### Table of distance to the site's neighbours and change in volume per atom for point defects in crystals that contain oxygen

This section reports distance to the site's neighbours and change in volume per atom of 16 point defects in crystals that contain oxygen, computed with PET-OMat-S in UPET.

| crystal | crystal structure | defect | mean distance to neighbours (Å) | change in volume (%) |
|---|---|---|---|---|
| PaSO | half-Heusler | As-doped, cell of 24 atoms | 2.7902 | 2.820 |
| Na2H6SeSO10 | P1 | Pb-doped, cell of 40 atoms | 2.6363 | 1.864 |
| TiO | NiAs type | Pb-doped, cell of 36 atoms | 2.5166 | 5.226 |
| AlGaIn2O6 | P-6m2 | Pb-doped, cell of 40 atoms | 2.3209 | 1.567 |
| In2O3 | R-3c | 16.7% N | 2.2646 | 1.867 |
| Li2TiCoO4 | C2/m | 12.5% Ni | 2.1204 | 0.101 |
| Mg2HfSiO6 | R3 | Sb-doped, cell of 40 atoms | 2.1167 | 0.537 |
| CaSnO3 | R-3 | Ga-doped, cell of 40 atoms | 2.0709 | -0.917 |
| CrCuGe2O6 | R3 | Ti-doped, cell of 40 atoms | 2.0494 | 0.478 |
| BaNiO2 | Cmcm | Cu-doped, cell of 32 atoms | 1.9717 | 0.372 |
| MoPbO4 | I4_1/a | Nb-doped, cell of 24 atoms | 1.8894 | -0.622 |
| SnSiO4 | Cmmm | 6.25% F, +0.8% biaxial strain in the (001) plane | 1.8620 | 0.584 |
| In2Ge2O7 | Fd-3m | Si-doped, cell of 44 atoms | 1.8191 | -1.254 |
| Zr2SiGeO8 | P-4m2 | Al-doped, cell of 24 atoms | 1.7447 | -5.027 |
| Ga2O3 | C2/m | Be-doped, cell of 40 atoms | 1.7184 | -1.665 |
| CsRbCl2O6 | R3m | Br-doped, cell of 30 atoms | 1.6875 | -0.666 |

A larger change in volume per atom mostly goes with a larger distance to the site's neighbours in this set. A counterexample is SnSiO4 with 6.25% F against Li2TiCoO4 with 12.5% Ni: its change in volume per atom is larger (0.584 % against 0.101 %), but its distance to the site's neighbours of 1.8620 Å is smaller than the 2.1204 Å of Li2TiCoO4 with 12.5% Ni.

The same inconsistency appears for Cu-doped BaNiO2 relative to Ga-doped CaSnO3. Cu-doped BaNiO2 has the larger change in volume per atom (0.372 % vs. -0.917 %), whereas its distance to the site's neighbours is smaller (1.9717 Å vs. 2.0709 Å). Of the crystals listed, As-doped PaSO has the largest distance to the site's neighbours, at 2.7902 Å, and Br-doped CsRbCl2O6 the smallest, at 1.6875 Å.